8 crystals that contain indium are listed below with their effective electron mass, maximum zone-centre phonon frequency without LO shift, minimum optical phonon frequency and mean nearest-neighbour distance. All values were calculated with PBEsol in GPAW 26.7.0.

| crystal | electron mass (mₑ) | max. phonon at Γ, no LO shift (cm⁻¹) | min. optical phonon at Γ (cm⁻¹) | mean nearest-neighbour distance (Å) |
|---|---|---|---|---|
| Al2In3SbAs4 (Cm) | 0.030 | 343 | 46.57 | 2.55 |
| AlInAsP (R3m) | 0.080 | 380 | 66.41 | 2.47 |
| AlGaIn2S6 (P-6m2) | 0.085 | 448 | -129.21 | 2.43 |
| LuScIn2N4 (P2/m) | 0.244 | 595 | 100.80 | 2.29 |
| InPS4 (I-4) | 0.346 | 542 | 80.24 | 2.13 |
| Sr2InPO6 (Fm-3m) | 0.259 | 831 | -104.40 | 1.97 |
| AlInCu2O4 (P-3m1) | 0.528 | 750 | 48.83 | 1.90 |
| AlInO3 (Cc) | 0.382 | 798 | 101.00 | 1.83 |

The largest effective electron mass belongs to AlInCu2O4, at 0.528 mₑ. The smallest effective electron mass belongs to Al2In3SbAs4, at 0.030 mₑ. In most cases, the effective electron mass is smaller where the mean nearest-neighbour distance is larger. One case against the trend: for InPS4 the mean nearest-neighbour distance is 2.13 Å and the effective electron mass is 0.346 mₑ, for Sr2InPO6 the mean nearest-neighbour distance is 1.97 Å and the effective electron mass is 0.259 mₑ. The larger mean nearest-neighbour distance here comes with the larger effective electron mass. The 3 crystals that contain oxygen have a mean effective electron mass of 0.390 mₑ, the others one of 0.157 mₑ.

Phonon frequencies in the table that are negative are imaginary frequencies. Where one appears, the structure is unstable as given.